## Density of states near the Fermi level and mean nearest-neighbour distance for crystals of four elements

The density of states near the Fermi level and mean nearest-neighbour distance given below for 9 crystals of four elements were obtained from PBE calculations performed with CP2K. We note that the mean atomic mass follows from the composition and was not computed.

| crystal | structure | DOS within 0.2 eV of the Fermi level (states/eV per atom) | mean nearest-neighbour distance (Å) | mean atomic mass (u) |
|---|---|---|---|---|
| B4AsPN2 | P1 | 0.125 | 1.6307 | 22.14 |
| HfVCN | R3m | 0.457 | 2.1545 | 63.86 |
| Ta2WCN2 | Amm2 | 0.140 | 2.2180 | 97.63 |
| LaNbInC | P6_3mc | 0.717 | 2.5373 | 89.66 |
| GaAuSeS | R3m | 0.430 | 2.6510 | 94.43 |
| TaCoRhRu | Pmmm | 0.932 | 2.6848 | 110.97 |
| GeAs2Te2S2 | I-4m2 | 0.360 | 2.7026 | 77.40 |
| TaAgIrMo | Pmm2 | 0.797 | 2.7984 | 144.25 |
| In3Ag3BiSb | Pm | 0.452 | 2.8882 | 124.85 |

Across the table, the mean nearest-neighbour distance is largest for In3Ag3BiSb (2.8882 Å) and smallest for B4AsPN2 (1.6307 Å). There is a broad tendency for the mean nearest-neighbour distance to increase with the mean atomic mass: entries with a higher mean atomic mass mostly show a larger mean nearest-neighbour distance. Ta2WCN2 and GeAs2Te2S2 depart from this trend: Ta2WCN2 has the higher mean atomic mass (97.63 u against 77.40 u), yet its mean nearest-neighbour distance is smaller (2.2180 Å against 2.7026 Å).